Mean nearest-neighbour distance and formation energy across crystals of space group P3m1

The table below lists mean nearest-neighbour distance and formation energy for 6 crystals of space group P3m1. All values are calculated, using PBE in the unnamed code. These calculations do not show whether all of these crystals can be made. Some exist only on paper.

```
crystal     mean nearest-neighbour distance (Å)  formation energy (eV/atom)
YAlGaN3                                    2.18                       -0.76
Mg3Cd3Se5S                                 2.59                       -0.95
CsK3Pt2C4                                  2.17                       -0.13
InAg9GeBi                                  2.94                        0.05
GaAlN2                                     1.93                       -0.90
AlW2N3                                     1.93                       -0.42
```

I looked for a relation between mean nearest-neighbour distance and formation energy. In this table there isn't a clear one.